Table of elemental crystals with their density and volume per atom

Calculations with ADP, run in LAMMPS 22 Jul 2025, provide the density and volume per atom of the 9 elemental crystals in the table below.

```
crystal  structure  density (g/cm³)  volume per atom (Å³)
Ni             bcc            9.184                  10.6
Cu             hcp            8.961                  11.8
Cu             fcc            8.935                  11.8
Cr             bcc            7.229                  11.9
Nb             fcc            8.920                  17.3
Nb            Fddd            8.684                  17.8
Ta             bcc           16.662                  18.0
Ta             fcc           15.705                  19.1
Zr          P6/mmm            6.663                  22.7
```

Of all entries, Zr has the largest volume per atom, at 22.7 Å³, and Ni the smallest volume per atom, at 10.6 Å³. The data give no clear link between the density and the volume per atom.

Dividing the mean atomic mass, in u, by the volume per atom, in Å³, and multiplying by 1.6605 gives the density in g/cm³. Although the volume per atom of Nb (Fddd) (17.8 Å³) almost equals that of Ta (bcc) (18.0 Å³), their densities differ clearly: 8.684 g/cm³ against 16.662 g/cm³.